I ran PET-MAD-S 1.6 calculations in UPET for 10 crystals that contain germanium, and the table gives the bulk modulus and minimum optical phonon frequency that came out of them.

```
crystal                bulk modulus (GPa)  min. optical phonon at Γ (cm⁻¹)
SiGeSn2O8 (C2/m)                   236.46                              132
Si4GeC5 (Imm2)                     200.53                              190
WSiGe (P4/nmm)                     186.64                              117
VMoSi3Ge (Amm2)                    176.66                              180
ZrPtGe (half-Heusler)              142.75                              179
ThCu2Ge2 (P4/nmm)                  112.38                               26
CuAg5Ge2 (Pm)                       93.62                               44
SiGe3 (P-4m2)                       70.60                               93
Ge4Te3Se (C2/m)                     51.88                             -111
GeBi2Te2Se2 (R3m)                   35.77                               32
```

Crystals with a higher bulk modulus mostly have a higher minimum optical phonon frequency as well. The tendency does not hold for SiGeSn2O8 and VMoSi3Ge. The bulk modulus of SiGeSn2O8 is 236.46 GPa and that of VMoSi3Ge is 176.66 GPa, but the minimum optical phonon frequency of SiGeSn2O8, 132 cm⁻¹, is lower than the 180 cm⁻¹ of VMoSi3Ge. A further exception is WSiGe. Its bulk modulus is higher than that of ZrPtGe (186.64 GPa against 142.75 GPa), yet its minimum optical phonon frequency is lower (117 cm⁻¹ against 179 cm⁻¹). The bulk modulus ranges from 35.77 GPa for GeBi2Te2Se2 to 236.46 GPa for SiGeSn2O8.

I follow the usual convention here and write imaginary phonon frequencies as negative numbers. Any negative value in the table therefore marks a structure that is not stable in this form.